### Calculated volume per atom and density of elemental crystals

Consider 14 elemental crystals. For each of them, volume per atom and density were calculated with WC, using Quantum ESPRESSO 7.5, and the results are collected in the table.

| crystal | structure | volume per atom (Å³) | density (g/cm³) |
|---|---|---|---|
| Re | P6_3/mmc | 14.6 | 21.113 |
| Ru | hcp | 13.4 | 12.484 |
| Pd | R-3m | 14.7 | 11.990 |
| Tc | fcc | 14.2 | 11.485 |
| Mo | bcc | 15.4 | 10.341 |
| Co | Fd-3m | 11.0 | 8.899 |
| Sn | bcc | 26.2 | 7.538 |
| In | bcc | 25.9 | 7.354 |
| La | fcc | 34.3 | 6.729 |
| Ge | P6_3/mmc | 22.8 | 5.282 |
| Ge | diamond | 22.9 | 5.276 |
| Si | R-3 | 17.9 | 2.601 |
| Si | diamond | 20.2 | 2.308 |
| K | bcc | 69.4 | 0.935 |

Volume per atom and density tend to move in opposite directions here, a larger volume per atom mostly coming with a lower density. Against the tendency, Sn combines a larger volume per atom than Si (R-3) (26.2 Å³ against 17.9 Å³) with a density that is higher (7.538 g/cm³ against 2.601 g/cm³). Since density is mean atomic mass over volume per atom, the mass term decides here. The atoms of Sn average 119 u, those of Si (R-3) only 28 u, so Sn is the denser of the two despite its larger volume per atom. Another exception appears with La and Si (diamond): La has the larger volume per atom (34.3 Å³ against 20.2 Å³), yet its density is higher than that of Si (diamond) (6.729 g/cm³ against 2.308 g/cm³). Why is La denser than Si (diamond) despite its larger volume per atom? Its atoms are heavier on average (139 u against 28 u), and since density is mean atomic mass over volume per atom, this outweighs the extra volume. Of all entries, K shows the largest volume per atom (69.4 Å³), while Co shows the smallest (11.0 Å³).